Calculations with r2SCAN+rVV10 in the unnamed code gave the ionisation energy, band gap and mean nearest-neighbour distance of 16 films with (100) faces that contain oxygen, which are collected in the table below.

| crystal | crystal structure | film | ionisation energy (eV) | band gap (eV) | mean nearest-neighbour distance (Å) |
|---|---|---|---|---|---|
| Ca2SnO4(100) | Pbam | 5.7 Å | 5.5 | 1.90 | 2.10 |
| KLaTiO4(100) | P4/nmm | 5.7 Å | 4.5 | 2.78 | 2.09 |
| ZrO2(100) | Pca2_1 | 13.3 Å | 7.6 | 4.02 | 2.02 |
| Ca4As2O(100) | I4/mmm | 4.5 Å | 3.3 | 1.23 | 2.56 |
| HfTiO4(100) | C2/m | 10.3 Å | 6.2 | 2.72 | 1.94 |
| WO3(100) | P4/ncc | 7.9 Å | 8.9 | 2.43 | 1.76 |
| Bi2SO2(100) | Pnnm | 7.6 Å | 5.1 | 1.96 | 2.27 |
| CdSO4(100) | Pmn2_1 | 13.0 Å | 7.9 | 3.61 | 1.60 |
| Ca2PtO4(100) | Pbam | 11.4 Å | 4.4 | 0.65 | 2.09 |
| BeO(100) | P4_2/mnm | 11.5 Å | 7.2 | 6.43 | 1.58 |
| ZrTiO4(100) | Pmma | 5.8 Å | 6.7 | 2.64 | 1.92 |
| BaSrCa2Sb2O(100) | I4mm | 4.8 Å | 2.4 | 0.88 | 2.71 |
| Ca4P2O(100) | I4/mmm | 4.5 Å | 3.2 | 1.29 | 2.53 |
| KLaTi2O6(100) | I-42m | 5.5 Å | 5.3 | 3.50 | 1.97 |
| ThHfSi2O8(100) | I-4m2 | 6.9 Å | 7.3 | 4.55 | 1.73 |
| TiGeO4(100) | Cmmm | 6.4 Å | 8.2 | 3.25 | 1.82 |

No crystal in the table exceeded WO3(100) in ionisation energy (8.9 eV), and none fell below BaSrCa2Sb2O(100) (2.4 eV). The ionisation energy and the mean nearest-neighbour distance generally moved in opposite directions: a higher ionisation energy mostly went with a smaller mean nearest-neighbour distance. One exception was TiGeO4(100), whose ionisation energy of 8.2 eV was higher than the 7.2 eV of BeO(100), while its mean nearest-neighbour distance, 1.82 Å, was larger than that of BeO(100), 1.58 Å.